Band gaps across crystals that contain nitrogen

Using FLEUR MaX-R8.1 with PW91, we obtained the band gaps of 6 crystals that contain nitrogen, listed in the table below. The crystal structures had been relaxed with PBEsol before these calculations. No calculation was needed for the mean atomic mass, which follows from the formula.

| crystal | structure | band gap (eV) | mean atomic mass (u) |
|---|---|---|---|
| Zr2HfTiN4 | P4/mmm | 0.000 | 58.1 |
| MgSiN2 | P3m1 | 1.622 | 20.1 |
| InAlN2 | Pmc2_1 | 1.400 | 42.5 |
| NbMoN2 | P-6m2 | 0.000 | 54.2 |
| GaInN2 | Pmc2_1 | 0.536 | 53.1 |
| YGa2InN4 | P-42m | 0.937 | 49.9 |

The mean atomic mass and the band gap tend to move in opposite directions. Where the mean atomic mass is higher, the band gap is mostly smaller.